## Crystals that contain silicon: shear modulus, linear thermal expansion coefficient at 300 K and bulk modulus

What follows is a table of 9 crystals that contain silicon. The shear modulus, linear thermal expansion coefficient at 300 K and bulk modulus in it were calculated at the r2SCAN level with VASP.

| crystal | shear modulus (GPa) | linear thermal expansion at 300 K (×10⁻⁶/K) | bulk modulus (GPa) |
|---|---|---|---|
| NiIrSi4 (P4/mmm) | 55.8 | 8.1 | 182.1 |
| HfWSi (Pnma) | 118.1 | 5.8 | 212.8 |
| NiIr3Si8 (Pm-3m) | 45.3 | 7.3 | 192.7 |
| ZrSi (Cmcm) | 96.6 | 7.4 | 149.1 |
| Si3GeC4 (P-43m) | 191.0 | 2.6 | 219.7 |
| TiSi3O8 (Pmmm) | 182.1 | 4.7 | 282.8 |
| TiSi3O8 (Cmmm) | 186.4 | 4.4 | 287.9 |
| SiS2 (I-42d) | 22.1 | 9.0 | 30.4 |
| Si3SnO8 (Pmmm) | 167.8 | 4.8 | 277.8 |

If you sort by linear thermal expansion coefficient at 300 K, SiS2 comes out on top with 9.0 ×10⁻⁶/K and Si3GeC4 at the bottom with 2.6 ×10⁻⁶/K. As a rough rule, crystals with a higher shear modulus here tend to have a smaller linear thermal expansion coefficient at 300 K, though not in every case. Compare NiIrSi4 with NiIr3Si8. Although NiIrSi4 has the higher shear modulus, 55.8 GPa against 45.3 GPa, its linear thermal expansion coefficient at 300 K of 8.1 ×10⁻⁶/K is larger than that of NiIr3Si8, 7.3 ×10⁻⁶/K. The mean linear thermal expansion coefficient at 300 K is 4.6 ×10⁻⁶/K for the 3 crystals that contain oxygen and 6.7 ×10⁻⁶/K for all the others.